Point defects in crystals that contain nitrogen: substitution energy and change in volume per atom

This table gives calculated values of the substitution energy and change in volume per atom for 11 point defects in crystals that contain nitrogen. The calculations used SevenNet-l3i5 as implemented in SevenNet.

```
crystal,crystal structure,defect,substitution energy (eV),change in volume (%)
Zr3CN,R3c,"S-doped, cell of 30 atoms",-0.97,2.179
GaNO4,I-4,"Ge-doped, cell of 24 atoms",-0.27,4.488
ScAl2N3,P-3m1,"S-doped, cell of 36 atoms",2.50,4.636
TiMoN2,P-6,"W-doped, cell of 36 atoms",0.22,-0.005
Si3Ge9N16,P1,"Al-doped, cell of 28 atoms",-1.29,0.537
TaNbN2,P-6m2,"O-doped, cell of 48 atoms",-0.75,-0.116
Si2N2O,Cmc2_1,"Sb-doped, cell of 30 atoms",5.72,3.310
GeN2,Pa-3,"Se-doped, cell of 24 atoms",3.06,8.226
Ta2WMoN4,P-6m2,"Nb-doped, cell of 32 atoms",-2.08,-0.125
Zr3Hf2NbN6,P2/m,"C-doped, cell of 24 atoms",1.22,0.512
InN,zinc blende,"Ge-doped, cell of 32 atoms",2.01,4.112
```

On the whole, the substitution energy and the change in volume per atom rise together: where the substitution energy is higher, the change in volume per atom is mostly larger too. One counterexample is W-doped TiMoN2, whose substitution energy of 0.22 eV is higher than that of S-doped Zr3CN (−0.97 eV), although its change in volume per atom, −0.005 %, is smaller than the 2.179 % of S-doped Zr3CN. O-doped TaNbN2 and Al-doped Si3Ge9N16 also go against the trend. O-doped TaNbN2 has the higher substitution energy of the two, −0.75 eV against −1.29 eV, and still its change in volume per atom is smaller, with −0.116 % for O-doped TaNbN2 and 0.537 % for Al-doped Si3Ge9N16. These are neutral defects, and the stated energies correspond to exchanging atoms with the pure elements.